This table gathers calculated values of the transverse speed of sound, shear modulus and minimum optical phonon frequency for 10 crystals that contain strontium. All of them come from PBEsol calculations run in VASP.

```
crystal           structure  transverse speed of sound (km/s)  shear modulus (GPa)  min. optical phonon at Γ (cm⁻¹)
Sr2ZrPbO6             Fm-3m                               3.3                   71                             -188
Sr2TiSnO6             Fm-3m                               4.2                  100                             -138
SrCaNb2O6            P4/mmm                               3.8                   78                              -80
SrZrO3     cubic perovskite                               4.2                   95                              -80
Sr3V2O8                R-3m                               2.8                   37                              -78
Sr2Si                  Pnma                               2.3                   18                               62
SrH2                   Pnma                               2.7                   26                               81
SrBrF                P4/nmm                               2.2                   24                               91
SrCuN              P6_3/mmc                               2.8                   50                              103
SrO               NiAs type                               3.1                   49                              117
```

Comparing the columns shows that a higher shear modulus mostly accompanies a higher transverse speed of sound, even if the pattern has exceptions. One exception is Sr2Si compared with SrBrF. Although the transverse speed of sound of Sr2Si is higher, at 2.3 km/s against 2.2 km/s, its shear modulus of 18 GPa is lower than the 24 GPa of SrBrF. The phonon frequencies are tabulated with imaginary values shown as negative, and a structure with any such value is not stable in the form that was calculated. The calculations say nothing about whether each of these crystals can be made, and a number of them exist only on paper.